All values in the table were calculated with PBEsol in VASP 6.6.1 and give the formation energy, volume per atom and density of 14 crystals of space group Pmmn.

```json
[
  {"crystal": "MgCu2O3", "formation energy (eV/atom)": -1.32, "volume per atom (Å³)": 9.93, "density (g/cm³)": 5.558},
  {"crystal": "SiGeSn2O8", "formation energy (eV/atom)": -1.95, "volume per atom (Å³)": 10.40, "density (g/cm³)": 6.203},
  {"crystal": "VNi3", "formation energy (eV/atom)": -0.27, "volume per atom (Å³)": 10.77, "density (g/cm³)": 8.755},
  {"crystal": "Ni3Sn", "formation energy (eV/atom)": -0.23, "volume per atom (Å³)": 12.42, "density (g/cm³)": 9.853},
  {"crystal": "NiPd2Sn", "formation energy (eV/atom)": -0.39, "volume per atom (Å³)": 14.68, "density (g/cm³)": 11.037},
  {"crystal": "Au3Pd3Ir4", "formation energy (eV/atom)": 0.28, "volume per atom (Å³)": 15.04, "density (g/cm³)": 18.537},
  {"crystal": "Au3Bi", "formation energy (eV/atom)": 0.00, "volume per atom (Å³)": 20.28, "density (g/cm³)": 16.370},
  {"crystal": "Au3Pb", "formation energy (eV/atom)": -0.01, "volume per atom (Å³)": 20.46, "density (g/cm³)": 16.197},
  {"crystal": "Cu2SnBi", "formation energy (eV/atom)": 0.16, "volume per atom (Å³)": 20.50, "density (g/cm³)": 9.209},
  {"crystal": "ZnPbS2", "formation energy (eV/atom)": -0.49, "volume per atom (Å³)": 20.79, "density (g/cm³)": 6.723},
  {"crystal": "Cd2SeS", "formation energy (eV/atom)": -0.49, "volume per atom (Å³)": 21.05, "density (g/cm³)": 6.623},
  {"crystal": "Hg2SeS", "formation energy (eV/atom)": -0.08, "volume per atom (Å³)": 21.67, "density (g/cm³)": 9.813},
  {"crystal": "Pb2SeS", "formation energy (eV/atom)": -0.54, "volume per atom (Å³)": 27.08, "density (g/cm³)": 8.056},
  {"crystal": "KAgBr2", "formation energy (eV/atom)": -1.08, "volume per atom (Å³)": 28.37, "density (g/cm³)": 4.489}
]
```

Among these crystals, KAgBr2 has the largest volume per atom, at 28.37 Å³, and MgCu2O3 the smallest volume per atom, at 9.93 Å³. In this set, the density does not follow the volume per atom in any clear way. Densities were obtained by dividing the mean atomic mass (u) by the volume per atom (Å³) and multiplying by 1.6605 to convert to g/cm³.